With PBEsol in the unnamed code, we calculate the transverse speed of sound, lattice parameter a, longitudinal speed of sound and Poisson's ratio of 8 crystals of space group P31m that contain nitrogen and list them below.

| crystal | transverse speed of sound (km/s) | a (Å) | longitudinal speed of sound (km/s) | Poisson's ratio |
|---|---|---|---|---|
| Ga6As5N | 2.9 | 6.665 | 5.07 | 0.26 |
| Al6AsN5 | 5.1 | 5.639 | 9.03 | 0.26 |
| Al2GaIn3N6 | 3.6 | 5.754 | 6.64 | 0.30 |
| AlGa2In3N6 | 3.4 | 5.781 | 6.38 | 0.30 |
| In5BN6 | 3.2 | 5.840 | 6.00 | 0.31 |
| Sc3Al3In5BN12 | 3.5 | 5.776 | 6.83 | 0.33 |
| ScIn5N6 | 2.8 | 6.110 | 5.67 | 0.34 |
| Sc6AsN5 | 3.0 | 6.350 | 6.64 | 0.37 |

We find the largest lattice parameter a for Ga6As5N, at 6.665 Å, and the smallest lattice parameter a for Al6AsN5, at 5.639 Å. Crystals with a higher transverse speed of sound mostly have a smaller lattice parameter a. The tendency fails for Ga6As5N against ScIn5N6: the transverse speed of sound of Ga6As5N is higher (2.9 km/s versus 2.8 km/s), and still its lattice parameter a is larger (6.665 Å versus 6.110 Å). Splitting the table, we find a mean lattice parameter a of 5.737 Å among the 4 crystals that contain aluminium and 6.241 Å among the remaining ones.